**Calculated volume per atom, Fermi velocity and density for crystals that contain titanium**

The table lists volume per atom, Fermi velocity and density for 13 crystals that contain titanium. We compute every value with revPBE, running VASP.

| crystal | structure | volume per atom (Å³) | mean Fermi velocity (×10⁵ m/s) | density (g/cm³) |
|---|---|---|---|---|
| Ti3Sn | Cu3Au type | 18.420 | 1.9 | 5.9 |
| TiCo2Mo | Heusler | 13.684 | 3.2 | 7.9 |
| TiAgS2 | R3m | 18.304 | 3.3 | 5.0 |
| TiTa | Cmmm | 17.968 | 3.4 | 10.6 |
| TiMn2Mo | Heusler | 13.305 | 3.4 | 7.9 |
| Ti2Pd | I4/mmm | 16.490 | 3.9 | 6.8 |
| TiMo | CsCl type | 16.089 | 4.0 | 7.4 |
| TiRe2Mo | Heusler | 15.379 | 4.1 | 13.9 |
| TiCr2Mo | Heusler | 13.838 | 4.1 | 7.4 |
| TiSi | Cmmm | 14.823 | 4.2 | 4.3 |
| TiSnC2 | R-3m | 12.110 | 4.9 | 6.5 |
| TiC | rock salt | 10.327 | 5.7 | 4.8 |
| TiN | rock salt | 9.747 | 6.8 | 5.3 |

If we compare any two crystals, the one with the larger volume per atom most often has the lower Fermi velocity. Take Ti2Pd and TiCo2Mo. The volume per atom of Ti2Pd is larger, 16.490 Å³ against 13.684 Å³, but its Fermi velocity, 3.9 ×10⁵ m/s, is higher than that of TiCo2Mo, 3.2 ×10⁵ m/s. TiN has the highest Fermi velocity in the table, 6.8 ×10⁵ m/s, and Ti3Sn has the lowest, 1.9 ×10⁵ m/s.